Crystals that contain aluminium: effective electron mass and isotopically pure lattice thermal conductivity at 300 K

Each row of the table belongs to one of 13 crystals that contain aluminium and shows its effective electron mass and isotopically pure lattice thermal conductivity at 300 K, as the unnamed code calculates them with r2SCAN.

| crystal | structure | electron mass (mₑ) | lattice thermal conductivity at 300 K, single isotopes (W/(m K)) |
|---|---|---|---|
| AlGa3InAs5 | R3m | 0.05 | 21.13 |
| Al2Ga3As5 | R3m | 0.08 | 36.55 |
| AlGa2InP4 | Amm2 | 0.21 | 37.92 |
| Sc2Al2InN5 | C2/m | 0.58 | 6.18 |
| AlGa4Sb5 | I-4m2 | 0.04 | 31.84 |
| AlGa4P5 | R3m | 0.35 | 60.74 |
| AlIn4P5 | R3m | 0.10 | 33.21 |
| AlGa4Sb5 | R3m | 0.04 | 32.44 |
| Al3GaIn2Sb6 | P3m1 | 0.06 | 14.69 |
| Al6SbP5 | P3m1 | 0.35 | 38.64 |
| AlGa2In2P5 | R3m | 0.13 | 33.34 |
| Sc2AlIn2N5 | C2/m | 0.55 | 6.07 |
| Al6AsN5 | P31m | 0.28 | 51.20 |

Splitting the table, we find a mean effective electron mass of 0.47 mₑ for the 3 crystals that contain nitrogen and of 0.14 mₑ for all others. Knowing the isotopically pure lattice thermal conductivity at 300 K of a crystal in this table tells us little about its effective electron mass.